Calculated maximum gap near the Fermi level and change in volume per atom of point defects in crystals that contain germanium

This table holds 10 point defects in crystals that contain germanium. For each one it gives the maximum gap near the Fermi level and change in volume per atom, as calculated with PBEsol in GPAW 26.7.0.

```
crystal    crystal structure                                            defect  max. gap near the Fermi level (eV)  change in volume (%)
Rb2GeS3                 C2/m                                          16.7% Br                                0.98                   4.7
GeO2                P4_2/mnm  12.5% F, −1.6% biaxial strain in the (001) plane                                0.80                   4.6
Si3Ge3N8                  C2                        In-doped, cell of 28 atoms                                2.14                   4.3
GeSnTeSe                 R3m                                           14.3% I                                0.29                   3.8
SiGe2                   C2/m                                          12.5% Al                                0.26                   1.0
SiGe3                     Cm                        As-doped, cell of 36 atoms                                0.26                   0.7
SiGeO4                  Cmmm    6.25% N, +1% biaxial strain in the (001) plane                                1.76                   0.5
Si5Ge2                   R3m                        As-doped, cell of 42 atoms                                0.25                   0.2
SiGeSn2C4              P-4m2                        Ga-doped, cell of 32 atoms                                1.13                  -1.3
Si2GeN4                   Cc                                             25% B                                3.02                  -5.1
```

The change in volume per atom is largest for Rb2GeS3 with 16.7% Br (4.7 %) and smallest for Si2GeN4 with 25% B (-5.1 %). The change in volume per atom does not follow the maximum gap near the Fermi level in any clear way here. Group the crystals that contain silicon. There are 7 of them, with a mean change in volume per atom of 0.0 %. The others average 4.4 %.